The ionisation energy, electron affinity and minimum direct gap of films with (100) faces from calculation

The 16 films with (100) faces in the table were treated with MS2 in VASP, and their ionisation energy, electron affinity and minimum direct gap are given as calculated. All structures were first relaxed with PBEsol and then used for these calculations.

```
crystal          crystal structure                    film  ionisation energy (eV)  electron affinity (eV)  minimum direct gap (eV)
TaNO(100)                     C2/m                   6.2 Å                    7.48                     4.9                      2.6
ZrO2(100)                        –   8 Å, O at the surface                    7.44                     3.5                      3.9
Zr3S2O4(100)                     –   8 Å, S at the surface                    6.81                     5.1                      2.1
Zr3Se2O4(100)                    –  8 Å, Se at the surface                    6.68                     4.6                      2.3
HfO2(100)                 P4_2/nmc                   7.1 Å                    5.98                     1.9                      4.1
Al5As4P(100)                 I-4m2                   8.0 Å                    5.72                     4.3                      1.9
KLiZnS2(100)                 I-4m2                   7.8 Å                    5.58                     2.5                      3.1
In2SeS(100)                 Pmn2_1                   8.1 Å                    5.55                     4.4                      1.4
AlGa4AsP4(100)                Imm2                   5.8 Å                    5.50                     5.0                      0.8
Bi2Se3(100)                   Pnma                  11.7 Å                    5.39                     4.3                      1.2
Al3In2As5(100)                Imm2                   6.2 Å                    5.37                     4.9                      0.8
TeSe(100)                       C2                  16.7 Å                    5.21                     4.9                      0.6
Si2Ge(100)                    C2/m        17.5 Å, H-capped                    4.87                     3.7                      1.3
GePbSeS(100)                Pmn2_1                   8.0 Å                    4.78                     3.7                      1.1
Sr2Ca2SiGe(100)             Pmn2_1                   9.8 Å                    2.89                     2.5                      0.4
K2HgO2(100)                 I4/mmm                   7.8 Å                    2.86                     1.3                      1.6
```

Crystals with a larger minimum direct gap tend to have a higher ionisation energy as well. One departure from this trend concerns K2HgO2(100) and AlGa4AsP4(100). Although the minimum direct gap of K2HgO2(100) is larger (1.6 eV versus 0.8 eV), its ionisation energy is lower (2.86 eV versus 5.50 eV). A further exception is HfO2(100), which has a larger minimum direct gap than TaNO(100) (4.1 eV against 2.6 eV) but a lower ionisation energy (5.98 eV against 7.48 eV).